**Calculated minimum direct gaps of crystals that contain germanium**

The table lists the minimum direct gaps of 12 crystals that contain germanium, calculated with HSE06@PBE in GPAW 26.7.0. All calculations use structures relaxed beforehand with PBEsol. The mean atomic mass in the table follows from the formula and is not a calculated result.

```
crystal                minimum direct gap (eV)  mean atomic mass (u)
Si7Ge3 (Imm2)                             1.36                 41.45
HfGeO4 (Pmn2_1)                           5.77                 52.52
HfGe2SnO8 (I-4)                           4.21                 47.54
CaMgGe (half-Heusler)                     1.78                 45.67
ZrGeO4 (Cmmm)                             3.23                 37.98
Si2GeN4 (Imma)                            3.16                 26.40
HfSi2GeO8 (C2/m)                          5.20                 36.27
Si5Ge3 (Amm2)                             1.14                 44.79
ZnCdSiGeO6 (R3)                           4.16                 37.45
Ba2GeSnF12 (C2/m)                         7.72                 43.37
SiGe6O8 (P6_3mc)                          3.62                 39.46
ZrSiGeN4 (I2_12_12_1)                     4.38                 35.42
```

The largest minimum direct gap belongs to Ba2GeSnF12 (7.72 eV), the smallest to Si5Ge3 (1.14 eV). Sorting by minimum direct gap leaves the mean atomic mass without a recognizable pattern. Averaged over the 3 crystals that contain hafnium, the minimum direct gap is 5.06 eV, compared with 3.39 eV for the rest.